# Calculated electron affinity, minimum direct gap and ionisation energy of single layers

We ran HSE06@PBE calculations in GPAW on 12 single layers and collected their electron affinity, minimum direct gap and ionisation energy in the table below. We did not relax the structures again here. They come from an earlier relaxation with PBE+D3(BJ).

| crystal | electron affinity (eV) | minimum direct gap (eV) | ionisation energy (eV) |
|---|---|---|---|
| ZrHfO4 | 2.633 | 6.597 | 9.063 |
| CaCdCl4 | 3.561 | 5.513 | 9.022 |
| YIO | 2.166 | 5.092 | 6.847 |
| Hg2SiO4 | 3.498 | 4.577 | 7.984 |
| MgPb3I8 | 3.282 | 3.406 | 6.624 |
| GaSe | 3.433 | 2.955 | 6.284 |
| HgSnSe2 | 4.003 | 2.218 | 5.962 |
| WMo2Se4S2 | 3.338 | 2.185 | 5.521 |
| In2S3 | 5.629 | 2.021 | 7.460 |
| HfPt2Se6 | 4.304 | 1.601 | 5.530 |
| HfPtSe4 | 4.322 | 1.465 | 5.537 |
| BiSb3Te5Se | 4.074 | 1.328 | 5.109 |

Where the ionisation energy is higher, the minimum direct gap is usually larger too. An exception to watch for is In2S3. Its ionisation energy of 7.460 eV is above the 6.284 eV of GaSe, and still its minimum direct gap (2.021 eV) is smaller than that of GaSe (2.955 eV).